### Results for crystals with the half-Heusler structure: formation energies

Calculations with RPA@r2SCAN in VASP provided the formation energies of the 15 crystals with the half-Heusler structure collected in the following table. Prior to these calculations, the structures were relaxed with r2SCAN. Of the quantities listed, the mean atomic mass alone is taken from the formula and not from the calculations.

| crystal | mean atomic mass (u) | formation energy (eV/atom) |
|---|---|---|
| HfIrSb | 164.16 | -0.970 |
| HfRhBi | 163.46 | -0.712 |
| HfRhSb | 134.39 | -1.006 |
| TiInAu | 119.89 | -0.301 |
| HfRhAs | 118.77 | -1.008 |
| ScAuGe | 104.85 | -0.670 |
| HfRhP | 104.12 | -0.996 |
| CoPtSi | 94.03 | -0.412 |
| TiRuTe | 92.18 | -0.613 |
| NbRhGe | 89.48 | -0.596 |
| NaSrSb | 77.46 | -0.950 |
| TiPdGe | 75.64 | -0.633 |
| NbRhSi | 74.63 | -0.627 |
| LiTlC | 74.44 | 0.726 |
| NaSrAs | 61.84 | -1.011 |

Within this table, the formation energy and the mean atomic mass show no clear relation to each other. For HfRhAs the formation energy is -1.008 eV/atom and for NaSrAs it is -1.011 eV/atom, almost the same value, while the mean atomic mass amounts to 118.77 u for the former and 61.84 u for the latter.